# Results for point defects in crystals that contain tungsten: change in volume per atom, substitution energy and distance to the site's neighbours

For 14 point defects in crystals that contain tungsten, we calculated the change in volume per atom, substitution energy and distance to the site's neighbours with PBE, using Quantum ESPRESSO 7.5. The results are collected in the following table.

```json
[
  {"crystal": "Ca2WMoO8", "crystal structure": "I-4", "defect": "Y-doped, cell of 24 atoms", "change in volume (%)": -2.17, "substitution energy (eV)": -0.110, "mean distance to neighbours (Å)": 2.395},
  {"crystal": "ZrWC", "crystal structure": "P3m1", "defect": "Mn-doped, cell of 27 atoms", "change in volume (%)": -2.17, "substitution energy (eV)": 1.432, "mean distance to neighbours (Å)": 2.156},
  {"crystal": "ZrW2", "crystal structure": "cubic Laves", "defect": "V-doped, cell of 24 atoms", "change in volume (%)": -0.69, "substitution energy (eV)": 0.094, "mean distance to neighbours (Å)": 2.673},
  {"crystal": "HfWCN", "crystal structure": "P3m1", "defect": "Nb-doped, cell of 36 atoms", "change in volume (%)": -0.51, "substitution energy (eV)": 0.063, "mean distance to neighbours (Å)": 2.313},
  {"crystal": "WN", "crystal structure": "WC type", "defect": "C-doped, +1.2% biaxial strain in the (0001) plane, cell of 36 atoms", "change in volume (%)": -0.09, "substitution energy (eV)": -0.701, "mean distance to neighbours (Å)": 2.194},
  {"crystal": "Al4W", "crystal structure": "I4/m", "defect": "Mo-doped, cell of 25 atoms", "change in volume (%)": -0.03, "substitution energy (eV)": -0.531, "mean distance to neighbours (Å)": 2.789},
  {"crystal": "TiAl6W", "crystal structure": "P4/mmm", "defect": "Nb-doped, cell of 32 atoms", "change in volume (%)": 0.20, "substitution energy (eV)": -0.014, "mean distance to neighbours (Å)": 2.812},
  {"crystal": "W2MoSi6", "crystal structure": "Immm", "defect": "Zn-doped, cell of 27 atoms", "change in volume (%)": 0.57, "substitution energy (eV)": 1.145, "mean distance to neighbours (Å)": 2.651},
  {"crystal": "WO3", "crystal structure": "ReO3 type", "defect": "N-doped, cell of 32 atoms", "change in volume (%)": 0.60, "substitution energy (eV)": 4.712, "mean distance to neighbours (Å)": 1.930},
  {"crystal": "WMoO6", "crystal structure": "P4/nmm", "defect": "Ta-doped, cell of 32 atoms", "change in volume (%)": 0.60, "substitution energy (eV)": -1.399, "mean distance to neighbours (Å)": 1.938},
  {"crystal": "ReWO6", "crystal structure": "P4/mmm", "defect": "Nb-doped, cell of 32 atoms", "change in volume (%)": 0.95, "substitution energy (eV)": -0.834, "mean distance to neighbours (Å)": 1.962},
  {"crystal": "Al10WMo", "crystal structure": "P312", "defect": "Cd-doped, cell of 36 atoms", "change in volume (%)": 1.35, "substitution energy (eV)": 1.439, "mean distance to neighbours (Å)": 2.853},
  {"crystal": "WMoN2", "crystal structure": "P3m1", "defect": "F-doped, cell of 32 atoms", "change in volume (%)": 1.97, "substitution energy (eV)": 1.240, "mean distance to neighbours (Å)": 2.389},
  {"crystal": "AlOs2W", "crystal structure": "Heusler", "defect": "Pb-doped, cell of 32 atoms", "change in volume (%)": 2.29, "substitution energy (eV)": 4.692, "mean distance to neighbours (Å)": 2.762}
]
```

Of all crystals here, N-doped WO3 comes out with the smallest distance to the site's neighbours, 1.930 Å. At the other end is Cd-doped Al10WMo, with 2.853 Å. For these crystals, the distance to the site's neighbours and the substitution energy appear to be unrelated.

The distance to the site's neighbours is almost equal for Mo-doped Al4W (2.789 Å) and Pb-doped AlOs2W (2.762 Å). Their substitution energy differs clearly, with -0.531 eV against 4.692 eV. If you take only the 4 crystals that contain aluminium, the mean distance to the site's neighbours is 2.804 Å, compared with 2.260 Å for the rest.

Each defect is neutral, and its energy assumes that atoms are exchanged with the pure elements.